### Lattice parameter a, formation energy, band gap and density for a set of crystals of space group Fm-3m that contain oxygen

The table below lists the lattice parameter a, formation energy, band gap and density of 10 crystals of space group Fm-3m that contain oxygen, as calculated with WC in SIESTA. Such calculations leave open whether all of these crystals are accessible in practice. Some of them exist only as theoretical structures.

```
crystal,a (Å),formation energy (eV/atom),band gap (eV),density (g/cm³)
ScTaPb2O6,8.098,-2.599,2.52,9.21
Ba2SnPbO6,8.483,-2.020,0.00,7.58
Ba2ZrSnO6,8.339,-2.935,3.70,6.65
Ba2LaPO6,8.194,-2.928,4.28,6.53
Ba2TiNbO6,8.071,-3.235,0.00,6.46
Ba2ZrTiO6,8.162,-3.463,2.29,6.23
Ca2AgOsO6,8.126,-1.581,0.00,5.87
Ca2LiOsO6,7.627,-2.174,0.00,5.59
Sr2ZrTiO6,8.028,-3.450,2.38,5.27
KLaTi2O6,7.773,-3.309,1.72,5.23
```

For most pairs of crystals in the table, the one with the larger lattice parameter a also has the higher density. One departure from this pattern concerns Ba2LaPO6 and ScTaPb2O6. The lattice parameter a of Ba2LaPO6 is larger (8.194 Å against 8.098 Å), while its density is lower (6.53 g/cm³ against 9.21 g/cm³). The same departure is seen for Ca2AgOsO6 relative to Ba2TiNbO6: with 8.126 Å against 8.071 Å, Ca2AgOsO6 has the larger lattice parameter a, and yet its density (5.87 g/cm³) is lower than that of Ba2TiNbO6 (6.46 g/cm³). With almost equal lattice parameter a, namely 8.098 Å for ScTaPb2O6 and 8.126 Å for Ca2AgOsO6, the two crystals nevertheless show a clear difference in density: 9.21 g/cm³ and 5.87 g/cm³. Averaged over the 5 crystals that contain barium, the lattice parameter a is 8.250 Å. For the others it is 7.930 Å. The largest lattice parameter a in the table belongs to Ba2SnPbO6 (8.483 Å), the smallest to Ca2LiOsO6 (7.627 Å).